Listed here are 8 crystals of two elements together with their mean nearest-neighbour distance and density. The values were computed with LDA in Quantum ESPRESSO. The column for mean atomic mass is obtained from the formula of each crystal and not from the calculations.

```
crystal,structure,mean nearest-neighbour distance (Å),mean atomic mass (u),density (g/cm³)
Ca2Ge,antifluorite,3.036,50.93,2.9
CaSi2,P4_332,2.563,32.08,2.6
Ti3Pt,Pm-3n,2.539,84.67,9.4
Al2Ir,antifluorite,2.514,82.06,8.4
WSe2,Pa-3,2.513,113.93,9.9
CrNi4,I4/m,2.408,57.35,9.4
CuO,I4/mmm,2.045,39.77,7.5
CO2,Fd-3m,1.359,14.67,2.4
```

Among these crystals the mean nearest-neighbour distance is largest for Ca2Ge (3.036 Å) and smallest for CO2 (1.359 Å). In this table the mean nearest-neighbour distance and the mean atomic mass show no clear relation. With a mean nearest-neighbour distance of 2.563 Å, CaSi2 is close to WSe2 (2.513 Å). The mean atomic mass of the two is nonetheless quite different, 32.08 u for CaSi2 and 113.93 u for WSe2.